**Formation energy, longitudinal speed of sound, bulk modulus and density of states near the Fermi level across a set of crystals of space group P-43m**

We have now calculated the formation energy, longitudinal speed of sound, bulk modulus and density of states near the Fermi level for 8 crystals of space group P-43m, using PBEsol in GPAW, and the results are collected in the table.

```
crystal   formation energy (eV/atom)  longitudinal speed of sound (km/s)  bulk modulus (GPa)  DOS within 0.2 eV of the Fermi level (states/eV per atom)
Ga4Sb3As                     -0.1602                                4.25                  56                                                      0.021
Ge7Sn                         0.0268                                4.69                  63                                                      0.042
Ge5Sn3                        0.0353                                4.28                  56                                                      0.059
SiGe4Sn3                      0.0513                                4.49                  59                                                      0.028
Si7C                          0.1717                                8.99                 110                                                      0.062
Si4Ge3C                       0.2165                                6.85                 100                                                      0.064
Ge7C                          0.3006                                5.25                  84                                                      0.098
TaSi3Ge4                      0.4325                                4.60                  78                                                      0.452
```

On the whole, the bulk modulus follows the longitudinal speed of sound upward, although some crystals may not fit the trend. The trend does not hold for Ge7Sn compared with TaSi3Ge4. With 4.69 km/s against 4.60 km/s, Ge7Sn has the higher longitudinal speed of sound, but its bulk modulus of 63 GPa is lower than that of TaSi3Ge4, which is 78 GPa. If we take only the 3 crystals that contain carbon, their mean longitudinal speed of sound is 7.03 km/s, while the rest of the table averages 4.46 km/s. None of the other crystals reaches the longitudinal speed of sound of Si7C, which is 8.99 km/s, and none goes below that of Ga4Sb3As, which is 4.25 km/s.